The maximum zone-centre phonon frequency without LO shift and elastic constant C44 shown here were obtained from SevenNet-l3i5 calculations in SevenNet 0.13.0 for 9 crystals that contain hafnium.

| crystal | max. phonon at Γ, no LO shift (cm⁻¹) | C44 (GPa) |
|---|---|---|
| Sr2HfTiO6 (P4mm) | 753 | 73 |
| Sr2HfSnO6 (P4/m) | 745 | 89 |
| HfVCN (R3m) | 661 | 174 |
| HfTiMn2O6 (R3) | 640 | 40 |
| Hf3W3Si2C4 (P3m1) | 587 | 113 |
| Zr2HfCN2 (I4/mmm) | 577 | 120 |
| Zr2Hf3B4N (R3m) | 547 | 139 |
| HfTa3C2N2 (P3m1) | 484 | 70 |
| HfCo3 (Cu3Au type) | 215 | 52 |

- The maximum zone-centre phonon frequency without LO shift ranged from 215 cm⁻¹ for HfCo3 to 753 cm⁻¹ for Sr2HfTiO6.
- I looked for a link between elastic constant C44 and maximum zone-centre phonon frequency without LO shift but found none that was clear in these data.
- Averaged over the 3 crystals that contain oxygen, the maximum zone-centre phonon frequency without LO shift was 713 cm⁻¹. For the other crystals it was 512 cm⁻¹.